# Density, longitudinal speed of sound, estimated Vickers hardness and transverse speed of sound results for crystals that contain antimony

For 7 crystals that contain antimony, the density, longitudinal speed of sound, estimated Vickers hardness and transverse speed of sound were calculated at the PBEsol level in VASP. The results are tabulated below.

| crystal | density (g/cm³) | longitudinal speed of sound (km/s) | estimated Vickers hardness (GPa) | transverse speed of sound (km/s) |
|---|---|---|---|---|
| Al2In2Sb3P (Pmm2) | 4.818 | 4.3 | 4.01 | 2.3 |
| Al2Ga2SbAs3 (P3m1) | 4.623 | 4.9 | 5.29 | 2.8 |
| Al2BSb2As (I-4m2) | 4.563 | 5.2 | 6.05 | 3.0 |
| Al6Sb3As2P (P3m1) | 3.831 | 5.3 | 5.04 | 2.9 |
| Al3SbAs2 (I-4m2) | 3.911 | 5.3 | 5.28 | 3.0 |
| Al4SbAs3 (R3m) | 3.858 | 5.4 | 5.43 | 3.1 |
| Al4SbAsP2 (Pmm2) | 3.302 | 6.1 | 5.87 | 3.4 |

Al2In2Sb3P came out with the highest density, 4.818 g/cm³. At the other end, Al4SbAsP2 gave 3.302 g/cm³. In most cases, the crystals with the higher longitudinal speed of sound showed the lower density. Al4SbAs3 and Al6Sb3As2P went against this trend. Al4SbAs3 had the higher longitudinal speed of sound of the two (5.4 km/s against 5.3 km/s), yet its density was higher: 3.858 g/cm³ against 3.831 g/cm³.